### Aluminium vacancies: maximum gap near the Fermi level and maximum atomic spin moment

Below you will find 15 aluminium vacancies, together with their maximum gap near the Fermi level and maximum atomic spin moment. These numbers were calculated using CP2K 2026.2 and LDA. These calculations start from crystal structures that had been relaxed with another method, namely r2SCAN.

```
crystal	crystal structure	defect	max. gap near the Fermi level (eV)	max. spin moment of an atom (μB)
Al2GaInO6	R3	Al vacancy (site 1 of 2), cell of 39 atoms	2.55	0.5
Al3Ga2InN6	Cm	Al vacancy (site 3 of 3), cell of 35 atoms	1.43	0.7
K2NaAlF6	Fm-3m	Al vacancy, cell of 39 atoms	5.68	0.5
Al5InN6	Cm	Al vacancy (site 4 of 5), cell of 35 atoms	2.06	0.7
ScAl2InO6	R3	Al vacancy (site 1 of 2), cell of 39 atoms	3.05	0.5
Al7Sb6As	R3m	Al vacancy (site 2 of 7), cell of 41 atoms	0.92	0.4
ScAlN2	Pna2_1	Al vacancy, cell of 31 atoms	2.13	0.7
AlGaS3	Cm	Al vacancy (4-fold site), cell of 29 atoms	0.68	0.5
Al2O3	R-3	Al vacancy (site 1 of 3), cell of 39 atoms	5.62	0.4
AlN	wurtzite	Al vacancy, cell of 35 atoms	3.47	0.7
InAlN2	P3m1	Al vacancy, cell of 35 atoms	0.71	0.7
Sc2AlGaN4	I-4	Al vacancy, cell of 31 atoms	2.13	0.2
AlBN2	R3m	Al vacancy, cell of 63 atoms	2.11	0.8
ScAl5N6	R3	Al vacancy (site 2 of 3), cell of 23 atoms	2.81	0.8
Al2GaInN4	Pm	Al vacancy (site 2 of 2), cell of 31 atoms	1.49	0.7
```

Knowing the maximum atomic spin moment of a crystal in this table tells us little about its maximum gap near the Fermi level. Averaged over the 3 crystals that contain oxygen, the maximum gap near the Fermi level is 3.74 eV, compared with 2.13 eV for the remaining crystals.